This table holds calculated values of the maximum shift of a host atom and outward shift of the neighbours for 13 point defects in crystals that contain gallium, obtained with r2SCAN in VASP.

| crystal | crystal structure | defect | max. shift of a host atom (Å) | mean outward shift of neighbours (Å) |
|---|---|---|---|---|
| LaGaO3 | R-3c | La-on-Ga antisite, cell of 30 atoms | 0.66 | 0.229 |
| GaInP2 | P3m1 | In-on-P antisite (next to 3 Ga and 1 In), cell of 36 atoms | 0.20 | 0.181 |
| GaAlN2 | R-3m | Al vacancy, cell of 51 atoms | 0.15 | 0.146 |
| GaB2As3 | Imm2 | As-on-Ga antisite, cell of 30 atoms | 0.20 | 0.136 |
| LiGa2Ir | Heusler | Ga-on-Li antisite, cell of 32 atoms | 0.32 | 0.070 |
| AlGaIn2As4 | R3m | Ga-on-As antisite (next to 1 Al and 3 In), cell of 32 atoms | 0.14 | 0.009 |
| GaIn3AsN3 | P3m1 | N vacancy (next to 3 Ga and 1 In), cell of 31 atoms | 0.45 | -0.006 |
| GaAlP2 | P3m1 | Ga vacancy, cell of 35 atoms | 0.04 | -0.022 |
| Al5GaN6 | P3m1 | N vacancy (site 4 of 6), cell of 47 atoms | 0.07 | -0.033 |
| Al2Ga4InN7 | R3m | N vacancy (site 3 of 7), cell of 41 atoms | 0.25 | -0.079 |
| Ga5Sb3As2 | R3m | As-on-Sb antisite (site 1 of 3), cell of 30 atoms | 0.14 | -0.133 |
| Ga3In3As5P | Pmm2 | As vacancy (site 1 of 3), cell of 23 atoms | 0.63 | -0.207 |
| AlGa2Sb3 | Imm2 | Sb vacancy (next to 2 Al and 2 Ga), cell of 29 atoms | 0.66 | -0.345 |

We find no clear connection between the outward shift of the neighbours and the maximum shift of a host atom of these crystals.